### Crystals that contain thorium: transverse speed of sound and static permittivity

We ran PBEsol calculations in the unnamed code for 9 crystals that contain thorium, and the table gives their transverse speed of sound and static permittivity.

```
crystal             transverse speed of sound (km/s)  static relative permittivity
ThNaCuS3 (Cmcm)                                 1.86                            15
Th2BrN2Cl (P4mm)                                2.24                            22
Th2BrN2Cl (P2_1/m)                              2.28                            22
ThGeO4 (I4_1/amd)                               2.76                            14
ThHf2O6 (P-31m)                                 2.80                            23
Th2SiGeO8 (I-4m2)                               2.85                            14
ThZr2O6 (C2/m)                                  2.94                            18
ThSn2O6 (P-31m)                                 2.95                            15
ThZr2O6 (P-31m)                                 3.21                            25
```

For the transverse speed of sound, the two ends of the table are ThNaCuS3 at 1.86 km/s and ThZr2O6 (P-31m) at 3.21 km/s. Sorting the crystals by static permittivity leaves the transverse speeds of sound without a clear trend.